**Computed minimum direct gap and effective hole mass in crystals that contain nitrogen**

We calculated the minimum direct gap and effective hole mass of 7 crystals that contain nitrogen with optB88-vdW in SIESTA 5.4.2 and give the results in the table. The crystal structures were relaxed beforehand with rev-vdW-DF2, a different method from the one used for these values.

| crystal | structure | minimum direct gap (eV) | hole mass (mₑ) |
|---|---|---|---|
| AlBN2 | Amm2 | 3.4 | 1.2 |
| AlGa2BN4 | P3m1 | 2.7 | 0.9 |
| Al2GaBN4 | Pmm2 | 2.5 | 2.2 |
| ScGa2BN4 | P3m1 | 2.3 | 0.7 |
| YGa2BN4 | P3m1 | 1.7 | 1.6 |
| Ga2InBN4 | P3m1 | 1.0 | 0.6 |
| Al2PN | P-6m2 | 0.9 | 1.3 |

There is no clear connection here between the minimum direct gap and the effective hole mass.